The table below lists the volume per atom, formation energy, effective electron mass and density of 8 crystals that contain aluminium, as calculated with PBE in VASP.

```
crystal	volume per atom (Å³)	formation energy (eV/atom)	electron mass (mₑ)	density (g/cm³)
LiAlS2 (R3m)	20.1	-1.147	0.273	2.02
YAl3O6 (R3)	9.9	-3.084	0.414	4.47
Mg3Al2S6 (Pnnm)	20.8	-1.258	0.261	2.32
Al2O3 (Pna2_1)	9.3	-3.004	0.366	3.66
AlAgSeS (Cc)	23.4	-0.689	0.170	4.37
Y3Al2InN6 (P3m1)	15.4	-1.034	0.193	4.67
Al3GaIn2N6 (P31m)	12.5	-0.671	0.175	5.13
Al3Ga4InO12 (R3)	10.0	-2.193	0.269	5.56
```

- The smallest effective electron mass was calculated for AlAgSeS, 0.170 mₑ, whereas YAl3O6 reaches the largest effective electron mass in the set, 0.414 mₑ.
- When the crystals are compared in pairs, the one with the larger effective electron mass usually has the lower formation energy.
- A counterexample is LiAlS2, whose effective electron mass (0.273 mₑ) is larger than that of Mg3Al2S6 (0.261 mₑ) but whose formation energy (−1.147 eV/atom) is higher than the value for Mg3Al2S6 (−1.258 eV/atom).
- The effective electron mass hardly distinguishes LiAlS2 from Al3Ga4InO12, at 0.273 mₑ and 0.269 mₑ, whereas their formation energies differ markedly, −1.147 eV/atom against −2.193 eV/atom.
- Averaged over the 3 crystals that contain oxygen, the effective electron mass is 0.350 mₑ. For the remaining crystals the mean is 0.214 mₑ.

PBE usually gives volumes slightly larger than measured, and therefore densities slightly too low.